**Crystals that contain cadmium compared by formation energy and band gap**

For 8 crystals that contain cadmium, the formation energy and band gap were calculated with PBEsol in VASP, and the results are collected below. As is usual for PBEsol, the calculated band gaps are likely to be somewhat smaller than the measured values.

| crystal | structure | formation energy (eV/atom) | band gap (eV) |
|---|---|---|---|
| Cd2SiGeN4 | P3m1 | 0.0113 | 0.00 |
| Cd6Te5Se | P2/m | -0.2834 | 0.00 |
| CdCu4S5 | R3m | -0.2426 | 0.00 |
| CdGeAs2 | Aem2 | -0.0200 | 0.00 |
| AlGa2Cd3As3Se3 | Cm | -0.4296 | 0.47 |
| ZnCd4Se3S2 | Imm2 | -0.6037 | 0.69 |
| NaLaZnCd3P4 | Pm | -0.5005 | 0.70 |
| Cd3Te3O10 | P2_1 | -1.1275 | 2.07 |

Crystals with a larger band gap tend to have a lower formation energy. Not every pair fits, however. Compared with ZnCd4Se3S2, NaLaZnCd3P4 has the larger band gap, 0.70 eV against 0.69 eV, and still its formation energy of -0.5005 eV/atom is higher than the -0.6037 eV/atom of ZnCd4Se3S2.